To get a feel for how such data can be read, we start from a table of 12 single layers that contain sulfur. Their electron affinity and band gap were calculated with PBEsol in GPAW. Before these calculations, the crystal structures had already been relaxed with a different method, PBE.

```json
[
  {"crystal": "HfSnS4", "electron affinity (eV)": 6.3, "band gap (eV)": 0.267},
  {"crystal": "ZrHfTiS6", "electron affinity (eV)": 5.5, "band gap (eV)": 0.707},
  {"crystal": "ZrSeS", "electron affinity (eV)": 5.4, "band gap (eV)": 0.407},
  {"crystal": "Zr2SeS3", "electron affinity (eV)": 5.4, "band gap (eV)": 0.666},
  {"crystal": "Sn2SeS3", "electron affinity (eV)": 5.4, "band gap (eV)": 1.169},
  {"crystal": "ZrHfSe2S2", "electron affinity (eV)": 5.2, "band gap (eV)": 0.680},
  {"crystal": "InBiS3", "electron affinity (eV)": 4.8, "band gap (eV)": 1.655},
  {"crystal": "PtSnSe3S", "electron affinity (eV)": 4.7, "band gap (eV)": 0.856},
  {"crystal": "PtS2", "electron affinity (eV)": 4.7, "band gap (eV)": 1.710},
  {"crystal": "MnFeP2S6", "electron affinity (eV)": 4.5, "band gap (eV)": 0.736},
  {"crystal": "MgAu2SiS4", "electron affinity (eV)": 3.5, "band gap (eV)": 1.894},
  {"crystal": "As2Se2S", "electron affinity (eV)": 3.4, "band gap (eV)": 1.983}
]
```

The electron affinity and the band gap generally move in opposite directions here: where the electron affinity is larger, the band gap is usually smaller. We should not expect the rule to hold for every pair. For InBiS3 and MnFeP2S6, the electron affinity values are 4.8 eV and 4.5 eV, so InBiS3 has the larger one, but the band gap values are 1.655 eV and 0.736 eV, and the band gap of InBiS3 is larger. Among the crystals listed, 3 contain hafnium. Their electron affinity averages 5.7 eV, compared with 4.6 eV for the others.